### Volume per atom and density of crystals of space group P3m1

Calculations with MACE-MPA-0 in MACE were carried out for 10 crystals of space group P3m1. The table lists the resulting volume per atom and density. No calculation was needed for the mean atomic mass, which followed from the formula.

| crystal | mean atomic mass (u) | volume per atom (Å³) | density (g/cm³) |
|---|---|---|---|
| MnFePd9Pt | 105.3 | 15.2 | 11.5 |
| CoRu | 80.0 | 12.6 | 10.5 |
| Co6Ni5Rh | 62.5 | 11.3 | 9.2 |
| MgCdHg4O6 | 86.3 | 17.3 | 8.3 |
| SiGe2Pb | 95.1 | 26.9 | 5.9 |
| Sc3ZrGaIn | 68.4 | 21.8 | 5.2 |
| MgZn4GeO6 | 37.9 | 13.1 | 4.8 |
| MnZnO2 | 38.1 | 13.2 | 4.8 |
| ZnBeO2 | 26.6 | 9.6 | 4.6 |
| Si5Ge3 | 44.8 | 21.6 | 3.4 |

Crystals with a higher mean atomic mass generally had a higher density as well. Against the tendency, SiGe2Pb shows a higher mean atomic mass than CoRu (95.1 u vs. 80.0 u), while its density is lower (5.9 g/cm³ vs. 10.5 g/cm³). The lower density of SiGe2Pb compared with CoRu came from its volume per atom of 26.9 Å³, against 12.6 Å³. Density equals mean atomic mass divided by volume per atom, so the larger volume outweighed the heavier atoms of SiGe2Pb. Of all entries, MnFePd9Pt had the highest density (11.5 g/cm³) and Si5Ge3 the lowest (3.4 g/cm³).